So we have 8 crystals that contain germanium. For each, the table shows the formation energy and minimum direct gap, calculated with PBEsol. The code was VASP.

\begin{tabular}{lrr}
\hline
crystal & formation energy (eV/atom) & minimum direct gap (eV) \\
\hline
TiGeO4 (P2\_1) & -2.3609 & 4.0 \\
WGe3Pb3O12 (R3) & -1.6714 & 3.7 \\
ZrHfGeO6 (P3m1) & -2.7312 & 2.3 \\
ZrGe3O8 (P2/m) & -2.1604 & 1.4 \\
Si5GeP8 (Cc) & 0.0099 & 0.5 \\
GePb4Te4Se (R3m) & -0.3264 & 0.5 \\
Ge3TeSeS (P3m1) & -0.1849 & 0.3 \\
SiGe9 (Imm2) & 0.0044 & 0.2 \\
\hline
\end{tabular}

The minimum direct gap and the formation energy mostly pull in opposite directions. The crystals with the larger minimum direct gap tend to have the lower formation energy. The trend isn't perfect. Compare Si5GeP8 with Ge3TeSeS. Minimum direct gap: 0.5 eV and 0.3 eV. Formation energy: 0.0099 eV/atom and −0.1849 eV/atom. So Si5GeP8 has the larger minimum direct gap, but its formation energy is higher. There are 4 crystals here that contain oxygen. On average their minimum direct gap is 2.9 eV, against 0.4 eV for the remaining ones. Keep this in mind: some of these crystals exist only on paper. Calculations of this kind do not show which ones can be made.